For 20 nitrogen-doped crystals, we calculated the substitution energy, change in volume per atom and distance to the site's neighbours with MACE-MPA-0, using MACE 0.3.16. The results are given below.

| crystal | crystal structure | defect | substitution energy (eV) | change in volume (%) | mean distance to neighbours (Å) |
|---|---|---|---|---|---|
| Li3PO4 | Pmn2_1 | N-doped, cell of 32 atoms | 5.32 | 1.55 | 1.60 |
| AlInCdO4 | Imma | N-doped, cell of 28 atoms | 4.50 | 0.73 | 2.10 |
| Al2O3 | C2/m | N-doped, cell of 30 atoms | 5.18 | 0.69 | 1.83 |
| La5YO9 | R3 | N-doped, cell of 30 atoms | 4.63 | 0.47 | 2.37 |
| MgZnO2 | Pm | N-doped, cell of 32 atoms | 5.28 | 0.39 | 1.99 |
| La2Hf2O7 | Fd-3m | N-doped, cell of 44 atoms | 4.72 | 0.30 | 2.30 |
| AlGa3O6 | Cm | N-doped, cell of 30 atoms | 4.42 | 0.28 | 1.85 |
| HfO2 | P4_2/mnm | N-doped, cell of 24 atoms | 5.08 | 0.26 | 2.06 |
| Mg3ZnO4 | R-3m | N-doped, cell of 72 atoms | 4.96 | 0.21 | 2.09 |
| Mg2CdO3 | P-3m1 | N-doped, cell of 24 atoms | 4.54 | 0.13 | 2.24 |
| Ti4C3 | R-3m | N-doped, cell of 28 atoms | -1.30 | 0.10 | 2.19 |
| La2Si2O7 | P2_1/m | N-doped, cell of 44 atoms | 4.78 | 0.06 | 1.67 |
| VC | rock salt | N-doped, cell of 32 atoms | -1.22 | -0.05 | 2.14 |
| LaHf2AgO6 | Pmn2_1 | N-doped, cell of 40 atoms | 4.72 | -0.08 | 2.08 |
| Al2Mo3C | P4_132 | N-doped, cell of 24 atoms | -0.63 | -0.21 | 2.15 |
| HfSi5C6 | Pm | N-doped, cell of 24 atoms | -1.55 | -0.72 | 1.96 |
| Zr3TaAl2C2 | P3m1 | N-doped, cell of 32 atoms | -1.63 | -0.76 | 2.27 |
| ZnGa2S4 | I-4 | N-doped, cell of 35 atoms | 2.39 | -1.85 | 1.91 |
| CdGeP2 | I-42d | N-doped, cell of 32 atoms | 0.70 | -3.15 | 2.16 |
| Si4GeC3 | P-43m | N-doped, cell of 32 atoms | -3.00 | -5.59 | 1.94 |

The substitution energy mostly increases together with the change in volume per atom. The trend does not hold for N-doped AlInCdO4 and N-doped HfO2. Although the change in volume per atom of N-doped AlInCdO4 is larger (0.73 % compared with 0.26 %), its substitution energy is lower, at 4.50 eV against 5.08 eV.

Separating the 6 crystals that contain carbon from the rest gives a mean substitution energy of -1.55 eV for this group and 4.37 eV for the remainder. The substitution energy spans from -3.00 eV for N-doped Si4GeC3 to 5.32 eV for N-doped Li3PO4.

The defects are neutral, and their energies refer to atoms exchanged with the pure elements.